Collected here are the change in volume per atom, maximum gap near the Fermi level and substitution energy of 7 lithium-doped crystals, as obtained from r2SCAN calculations in the unnamed code.

| crystal | crystal structure | defect | change in volume (%) | max. gap near the Fermi level (eV) | substitution energy (eV) |
|---|---|---|---|---|---|
| Ag2SeO4 | Fddd | Li-doped, cell of 28 atoms | −2.49 | 1.0 | −3.244 |
| Na2O | antifluorite | Li-doped, cell of 48 atoms | −1.18 | 2.7 | −0.428 |
| Mg3Sb2 | P-3m1 | Li-doped, cell of 45 atoms | −0.48 | 0.6 | 0.194 |
| BeCdSn2As4 | I-42m | Li-doped, cell of 40 atoms | 1.27 | 0.3 | 0.395 |
| Mg2AsI | P3m1 | Li-doped, −0.75% biaxial strain in the (0001) plane, cell of 36 atoms | 0.04 | 1.3 | 1.135 |
| Mg2Zn3S5 | R3m | Li-doped, cell of 40 atoms | −0.72 | 3.0 | 2.214 |
| B | R-3m | Li-doped, cell of 48 atoms | 0.47 | 0.3 | 4.016 |

In most cases, a crystal with a larger change in volume per atom has a smaller maximum gap near the Fermi level. Against this trend, Li-doped Mg2Zn3S5 has a larger change in volume per atom than Li-doped Ag2SeO4 (−0.72 % and −2.49 %), but a maximum gap near the Fermi level that is larger, 3.0 eV as opposed to 1.0 eV. In what follows, defects are neutral, and each energy assumes that atoms are exchanged with the pure elements.